Table of minimum direct gaps for crystals of two elements

Here are minimum direct gaps for 12 crystals of two elements. The calculations used r2SCAN+D3(BJ) and were carried out in GPAW. The input structures had been relaxed with r2SCAN. The mean atomic mass is derived from the formula, not from the calculations.

```
crystal               mean atomic mass (u)  minimum direct gap (eV)
NaN3 (R-3m)                             16                      4.9
BP (zinc blende)                        21                      3.6
Ca3P2 (P-3m1)                           36                      2.5
CaCl2 (Pbcn)                            37                      6.3
CdH2 (rutile)                           38                      2.2
GaN (P4_2/mnm)                          42                      2.5
BAs (zinc blende)                       43                      3.5
LaCl3 (P6_3/m)                          61                      4.5
CsH (CsCl type)                         67                      3.2
AlSb (P4_2/mnm)                         74                      1.3
Mg2Pb (antifluorite)                    85                      0.8
Au2O (Pn-3m)                           137                      0.2
```

The minimum direct gap ranges from 0.2 eV for Au2O to 6.3 eV for CaCl2. A higher mean atomic mass tends to go with a smaller minimum direct gap. Compare LaCl3 with Ca3P2. The mean atomic mass of LaCl3, 61 u, is higher than the 36 u of Ca3P2. The minimum direct gap of LaCl3, 4.5 eV, is larger than the 2.5 eV of Ca3P2. This goes against the tendency.